**Work function and density of states near the Fermi level across films that contain niobium**

The table lists work function and density of states near the Fermi level for 14 films that contain niobium, calculated with optB88-vdW in CP2K. Structures were relaxed beforehand with PBE.

| crystal | crystal structure | film | work function (eV) | DOS within 0.2 eV of the Fermi level (states/eV per atom) |
|---|---|---|---|---|
| NbPS(001) | Immm | 12.0 Å | 5.377 | 0.31 |
| TiNbO4(100) | Cmmm | 13.4 Å | 5.149 | 0.49 |
| TaNbAsP(010) | Imm2 | 5.1 Å | 4.711 | 0.96 |
| Nb3Te4(0001) | P6_3/m | 5.5 Å | 4.698 | 0.62 |
| TaNbAl6(010) | C2/m | 5.8 Å | 4.660 | 0.70 |
| NbSiC2(11-20) | R3m | 4.8 Å | 4.582 | 0.27 |
| NbW2Si6(100) | C2/m | 16.0 Å | 4.478 | 0.43 |
| TaNbCN(11-20) | R3m | 7.9 Å | 4.264 | 0.40 |
| Ti2NbCN2(10-10) | P-3m1 | 10.6 Å | 4.113 | 0.44 |
| ZrNbN2(11-20) | P-6m2 | 9.2 Å | 4.074 | 0.56 |
| NbN(10-10) | NiAs type | 7.7 Å | 3.749 | 0.45 |
| Ti5Nb(010) | Cm | 8.5 Å | 3.600 | 1.47 |
| Nb3CN2(010) | Immm | 8.8 Å | 3.585 | 0.50 |
| Ti3NbN4(100) | I4/mmm | 8.6 Å | 3.194 | 0.53 |

Sorting by density of states near the Fermi level gives no recognisable pattern in work function. Of all entries, Ti5Nb(010) shows the highest density of states near the Fermi level (1.47 states/eV per atom) and NbSiC2(11-20) the lowest (0.27 states/eV per atom).